The table lists change in volume per atom and distance to the site's neighbours for 12 point defects in crystals that contain sodium, calculated with CHGNet 0.3.0 in the chgnet package.

| crystal | crystal structure | defect | change in volume (%) | mean distance to neighbours (Å) |
|---|---|---|---|---|
| NaMgBO3 | C2/c | 16.7% Ge | 4.23 | 1.76 |
| NaMnO2 | P2/c | Co-doped, cell of 32 atoms | -0.68 | 1.93 |
| Na2TaNbO6 | R3 | Zr-doped, cell of 40 atoms | 1.71 | 2.13 |
| NaTi2O3 | P-3m1 | 8.33% F | 1.25 | 2.27 |
| Na6S2ClO8F | Fm-3m | Ca-doped, cell of 36 atoms | 1.09 | 2.38 |
| Na3BiSe4 | I-43m | Sb-doped, cell of 32 atoms | 1.67 | 2.54 |
| Na2AgSb | Cmcm | 12.5% Ge | -1.85 | 2.63 |
| Na4Li2MnCl8 | I4/mmm | S-doped, cell of 30 atoms | 1.05 | 2.66 |
| Na4AgCl5 | Immm | S-doped, cell of 30 atoms | 0.77 | 2.72 |
| Na2MgZnAs2 | P-4m2 | Al-doped, −2% biaxial strain in the (001) plane, cell of 24 atoms | 0.60 | 2.77 |
| KNa2AuO2 | Pnnm | 12.5% Cl | 10.82 | 2.78 |
| NaSbSe2 | R-3m | P-doped, cell of 64 atoms | 0.53 | 2.98 |

Distance to the site's neighbours spans from 1.76 Å for NaMgBO3 with 16.7% Ge to 2.98 Å for P-doped NaSbSe2. Change in volume per atom and distance to the site's neighbours are not clearly related here. The 6 crystals that contain oxygen have a mean distance to the site's neighbours of 2.21 Å, the rest 2.72 Å.